Table of distance to the site's neighbours and change in volume per atom for point defects in crystals that contain lead

The table below lists the distance to the site's neighbours and change in volume per atom of 11 point defects in crystals that contain lead, all calculated with PBEsol in the unnamed plane-wave code.

```
crystal     crystal structure                      defect  mean distance to neighbours (Å)  change in volume (%)
SnPb3Se4                Pm-3m                      25% Cl                           3.0412                   0.7
Pb8Te3Se5                P2/m  Li-doped, cell of 32 atoms                           2.9889                  -2.3
Pb6Te2Se3S               P3m1  In-doped, cell of 36 atoms                           2.9723                  -0.8
Sn2PbSe2S                P3m1                    12.5% Bi                           2.9239                   0.7
SnPbSe2                    P1  Au-doped, cell of 24 atoms                           2.9172                  -1.5
Si2Ge3Pb                 Imm2                    6.67% As                           2.5815                   0.3
Si3Ge5Pb2               I-4m2                       10% P                           2.5166                  -0.7
PbTiO3                   P4mm  As-doped, cell of 30 atoms                           2.3979                   9.3
Ag5Pb2O6                P-31m  Bi-doped, cell of 26 atoms                           2.3166                   0.9
PbSe2                  I4/mcm   S-doped, cell of 24 atoms                           2.2510                  -0.8
Pt2PbO4                   P-1                     6.25% N                           1.9385                  -0.2
```

In the distance to the site's neighbours column the two ends are SnPb3Se4 with 25% Cl and Pt2PbO4 with 6.25% N: SnPb3Se4 with 25% Cl has the largest distance to the site's neighbours with 3.0412 Å, and Pt2PbO4 with 6.25% N the smallest distance to the site's neighbours with 1.9385 Å. Taken side by side, the distance to the site's neighbours and the change in volume per atom of these crystals scatter without a clear pattern.